## Crystals that contain cobalt: maximum atomic spin moments

This table gives maximum atomic spin moments for 11 crystals that contain cobalt. None of these values are measured. They come from revPBE calculations carried out in SIESTA. Structural relaxation was done beforehand with PBE. The mean atomic mass is included for reference. It is fixed by the formula, not computed.

| crystal | structure | max. spin moment of an atom (μB) | mean atomic mass (u) |
|---|---|---|---|
| MnFe2CoNi8 | P4/mmm | 3.110 | 58 |
| Fe2CoNi2Pt3 | R3m | 2.933 | 109 |
| CrFe2CoNi8 | P4/mmm | 2.928 | 58 |
| Fe2Co3Ni2Pt | R3m | 2.797 | 75 |
| Ga2CoO4 | spinel | 2.616 | 37 |
| CoRh | WC type | 1.929 | 81 |
| CoNi6Pt | P4/mmm | 1.819 | 76 |
| Co2NiIr | R-3m | 1.796 | 92 |
| CoCu6Pt | P4/mmm | 1.560 | 79 |
| VCo3N | Pm-3m | 1.387 | 48 |
| Co3RuSiGe | Pm | 0.779 | 63 |

In this table there is no clear relation between the mean atomic mass and the maximum atomic spin moment. Of the crystals in the table, 4 contain iron. Their mean maximum atomic spin moment is 2.942 μB, while the others average 1.698 μB.